The numbers in this table are calculated, not measured: density of states near the Fermi level and mean nearest-neighbour distance for 8 films with (010) faces that contain germanium, from LDA runs in VASP 6.6.1.

| crystal | crystal structure | film | DOS within 0.2 eV of the Fermi level (states/eV per atom) | mean nearest-neighbour distance (Å) |
|---|---|---|---|---|
| W2MoSi5Ge(010) | Fmm2 | 6.8 Å | 0.723 | 2.5208 |
| Ti2Si3Ge(010) | – | 8 Å, Ge at the surface | 0.575 | 2.4919 |
| TiSiGe(010) | C2/c | 8.3 Å | 0.550 | 2.5200 |
| TiGe2(010) | Fddd | 10.7 Å | 0.526 | 2.5781 |
| NiGe(010) | Pnma | 5.1 Å | 0.461 | 2.2875 |
| CoNiSiGe(010) | Pmc2_1 | 5.7 Å | 0.436 | 2.2148 |
| Ni2SiGe(010) | Pmc2_1 | 16.8 Å | 0.412 | 2.2639 |
| NiPdSiGe(010) | Pmc2_1 | 17.7 Å | 0.373 | 2.3319 |

Of all crystals in the table, TiGe2(010) has the largest mean nearest-neighbour distance (2.5781 Å) and CoNiSiGe(010) the smallest mean nearest-neighbour distance (2.2148 Å). On the whole, crystals with a larger mean nearest-neighbour distance also have a higher density of states near the Fermi level, though not every pair follows this. Not every pair follows it. For TiGe2(010) the mean nearest-neighbour distance is 2.5781 Å and for Ti2Si3Ge(010) it is 2.4919 Å, but the density of states near the Fermi level of TiGe2(010) (0.526 states/eV per atom) is lower than that of Ti2Si3Ge(010) (0.575 states/eV per atom).